Listed below are 15 crystals that contain vanadium with their shear modulus, formation energy, longitudinal speed of sound and transverse speed of sound. The values were calculated in SevenNet 0.13.0 at the SevenNet-0 level.

```
crystal	structure	shear modulus (GPa)	formation energy (eV/atom)	longitudinal speed of sound (km/s)	transverse speed of sound (km/s)
VCr2Sn	Heusler	7	0.1013	4.9	0.95
VZn3	Cu3Au type	39	-0.0368	4.8	2.30
V2Mo	P6_3/mmc	26	-0.0374	5.7	1.83
NbV5Ni2	P-4m2	50	-0.1268	5.8	2.64
V6GeSn	Pm-3	48	-0.1951	5.6	2.60
VMnAs2	P-3m1	27	-0.3514	4.3	2.03
NbV5Pt2	P-4m2	53	-0.3999	5.5	2.26
VNiMo2Si2	Pmma	56	-0.4449	6.2	2.76
VMoSi4	C2/m	72	-0.4999	7.4	3.65
VCrB2	P-1	100	-0.7500	8.4	4.12
V6CN2	P312	73	-0.8472	7.4	3.49
Ta2NbVN4	Amm2	134	-0.9678	6.9	3.49
TaVN2	Imm2	107	-0.9789	6.7	3.17
HfVN2	Pmmm	57	-1.3141	6.0	2.38
Hf2Ti2VN5	R3m	84	-1.5878	6.3	3.02
```

Where the shear modulus was higher, the transverse speed of sound was usually higher too. The tendency did not hold for TaVN2 and VMoSi4. TaVN2 had a shear modulus of 107 GPa and a transverse speed of sound of 3.17 km/s, while VMoSi4 had 72 GPa and 3.65 km/s, so the higher shear modulus came with the lower transverse speed of sound. Averaged over the 5 crystals that contain nitrogen, the shear modulus was 91 GPa. For the rest it was 48 GPa.